What follows are the calculated density and volume per atom of 9 crystals that contain iridium. The method was PBE, and the program was VASP. The mean atomic mass comes from the formula alone, not from the calculations. PBE usually gives volumes slightly larger than measured ones. Its densities therefore come out slightly too low.

| crystal | density (g/cm³) | mean atomic mass (u) | volume per atom (Å³) |
|---|---|---|---|
| IrB3P4 (P-43m) | 5.4 | 44 | 13.46 |
| MnIrB3 (cubic perovskite) | 6.9 | 56 | 13.53 |
| IrO (P4/mmm) | 13.9 | 104 | 12.48 |
| IrWGe4 (P-6m2) | 10.1 | 111 | 18.18 |
| Pd3IrGe (Cm) | 12.8 | 117 | 15.12 |
| Pd2Ir (I4/mmm) | 14.8 | 135 | 15.14 |
| Ir2As (P6_3/mmc) | 16.8 | 153 | 15.17 |
| BaIr2 (P6/mmm) | 11.0 | 174 | 26.37 |
| PtIr2 (rutile) | 15.7 | 193 | 20.41 |

The volume per atom and the mean atomic mass mostly move together. A larger volume per atom usually comes with a higher mean atomic mass. The tendency does not hold for IrWGe4 and Pd2Ir. Of the two, IrWGe4 has the larger volume per atom, at 18.18 Å³ compared with 15.14 Å³. But its mean atomic mass of 111 u is lower than the 135 u of Pd2Ir. The volume per atom spans a range from 12.48 Å³ for IrO to 26.37 Å³ for BaIr2.